For 11 crystals of space group P6/mmm, the table shows the volume per atom and density. These were obtained from PBE calculations in VASP. The mean atomic mass in the table was not calculated. It is taken from the formula.

| crystal | volume per atom (Å³) | mean atomic mass (u) | density (g/cm³) |
|---|---|---|---|
| YF5 | 21.29 | 30.65 | 2.39 |
| Bi2Te | 53.13 | 181.85 | 5.68 |
| Rb2N3Cl | 18.90 | 41.40 | 3.64 |
| Be2Cd | 13.26 | 43.48 | 5.45 |
| ScF | 20.05 | 31.98 | 2.65 |
| La3N | 27.63 | 107.68 | 6.47 |
| Al5P2 | 19.42 | 28.12 | 2.40 |
| Be3SnCl2 | 19.70 | 36.11 | 3.04 |
| CoBr | 21.09 | 69.42 | 5.47 |
| RuC2 | 9.57 | 41.70 | 7.24 |
| Sr3CdF2 | 25.49 | 68.88 | 4.49 |

- The density ranges from 2.39 g/cm³ for YF5 to 7.24 g/cm³ for RuC2.
- In most cases, a higher mean atomic mass goes with a higher density.
- Compare CoBr with RuC2. The mean atomic mass is higher for CoBr (69.42 u) than for RuC2 (41.70 u). Still, the density of CoBr is lower, at 5.47 g/cm³ against 7.24 g/cm³.
- CoBr is less dense than RuC2, although its atoms are heavier. Its atoms take up more room: 21.09 Å³ against 9.57 Å³. This explains the difference, since density is mean atomic mass over volume per atom.
- The density averages 3.18 g/cm³ over the 3 crystals that contain fluorine. Over the rest it averages 4.92 g/cm³.